Table of net spin moment per atom and density of states near the Fermi level for films that contain chromium

For 16 films that contain chromium, the net spin moment per atom and density of states near the Fermi level were calculated with LDA in CP2K and are given in the table. Structure relaxation had been done separately with PBEsol.

```
crystal	crystal structure	film	net moment per atom (μB)	DOS within 0.2 eV of the Fermi level (states/eV per atom)
CrTe(10-10)	NiAs type	3.5 Å	1.989	0.3
CrO2(100)	P4_2/mnm	6.6 Å	0.667	0.4
ZnCrTe2(11-20)	R-3m	3.9 Å	1.000	0.4
CrSb(10-10)	NiAs type	13.7 Å	1.405	0.5
Cr2SbTe(11-20)	P-6m2	6.0 Å	1.655	0.6
CrB2(11-20)	P6/mmm	7.4 Å	0.146	0.6
MnCrAs2(010)	Pmc2_1	18.2 Å	0.918	0.7
Cr2SbAs(100)	Pmn2_1	7.3 Å	1.416	0.7
CrSn2(0001)	P6_422	7.4 Å	1.121	0.7
ZrCrCN(11-20)	P3m1	9.1 Å	0.000	0.7
Ti3V10Cr2C10(11-20)	–	7 Å, Cr at the surface	0.126	0.7
CrMo3C2N2(11-20)	P-3m1	4.2 Å	0.068	0.7
Ti2CrN3(001)	Immm	17.5 Å	0.000	0.8
Cr3B2(101)	P4/mbm	5.1 Å	0.055	0.9
Cr6Co(111)	–	11 Å, Co at the surface	0.000	1.2
Ti8Cr4C3O3(110)	–	7 Å, Cr at the surface	0.000	1.3
```

Crystals with a higher density of states near the Fermi level tend to have a smaller net spin moment per atom. Compared with CrO2(100), Cr2SbAs(100) goes against the tendency. Its density of states near the Fermi level is higher (0.7 states/eV per atom against 0.4 states/eV per atom), but its net spin moment per atom is larger (1.416 μB against 0.667 μB). The tendency likewise fails for CrSn2(0001) and CrB2(11-20). With 0.7 states/eV per atom, CrSn2(0001) exceeds CrB2(11-20) (0.6 states/eV per atom) in density of states near the Fermi level, yet the net spin moment per atom of CrSn2(0001) (1.121 μB) is larger than that of CrB2(11-20) (0.146 μB). The mean net spin moment per atom is 1.548 μB for the 3 crystals that contain tellurium and 0.456 μB for the others.